Band gap, ionisation energy and electron affinity in a set of films with (110) faces

For 8 films with (110) faces, the band gap, ionisation energy and electron affinity were calculated with HSE06, using VASP, and the results are collected in the following table. The geometries entering these calculations come from an earlier relaxation with r2SCAN.

```
crystal       crystal structure                     film  band gap (eV)  ionisation energy (eV)  electron affinity (eV)
CsCl(110)             CsCl type                   14.1 Å            5.4                   6.335                     0.9
K2O(110)           antifluorite                    4.5 Å            1.7                   2.914                     1.2
Ca2AuBi(110)            Heusler                   10.6 Å            0.4                   3.349                     2.9
Mg2C(110)          antifluorite                   15.3 Å            1.3                   4.317                     3.0
InAgSe2(110)              I-42d                    4.3 Å            2.8                   6.517                     3.7
TiO2(110)              I4_1/amd                    5.3 Å            4.4                   8.241                     3.8
HgCdTe2(110)             Pmc2_1                   11.9 Å            1.4                   5.545                     4.1
AlAs(110)                     –  14 Å, As at the surface            1.5                   5.788                     4.2
```

The largest band gap is found for CsCl(110) and the smallest for Ca2AuBi(110). A tendency can be seen in the table: a larger band gap mostly comes with a higher ionisation energy. Compare K2O(110) with Mg2C(110). The band gap is larger for K2O(110) (1.7 eV, against 1.3 eV), while the ionisation energy of K2O(110) is lower (2.914 eV, against 4.317 eV).